**Calculated elastic constant C12, maximum zone-centre phonon frequency without LO shift and volume per atom of crystals that contain tin**

I calculated the elastic constant C12, maximum zone-centre phonon frequency without LO shift and volume per atom of 8 crystals that contain tin with PET-OMat-S+D3(BJ), using UPET, and the values are collected below.

| crystal | structure | C12 (GPa) | max. phonon at Γ, no LO shift (cm⁻¹) | volume per atom (Å³) |
|---|---|---|---|---|
| Ge5SnN8 | R-3m | 109.7 | 790.09 | 10.6 |
| SiSnC2 | P3m1 | 89.5 | 847.49 | 13.1 |
| GeSnSe3S | P3m1 | 44.0 | 326.44 | 23.3 |
| TiSn3SeS7 | P3m1 | 38.4 | 365.46 | 22.1 |
| ZrSn3Se8 | P-3m1 | 38.3 | 244.29 | 25.5 |
| ZrSn4S10 | P-3m1 | 35.9 | 359.98 | 22.4 |
| MgZn3Sn2Se6 | P31m | 28.1 | 275.13 | 27.5 |
| SnPbAs2 | R3m | 20.0 | 238.48 | 33.8 |

Crystals with a higher elastic constant C12 mostly have a smaller volume per atom. One exception is GeSnSe3S: its elastic constant C12 is higher than that of TiSn3SeS7 (44.0 GPa against 38.4 GPa), yet its volume per atom is larger (23.3 Å³ against 22.1 Å³). Of all entries, Ge5SnN8 shows the highest elastic constant C12, at 109.7 GPa, while the lowest elastic constant C12 belongs to SnPbAs2, at 20.0 GPa.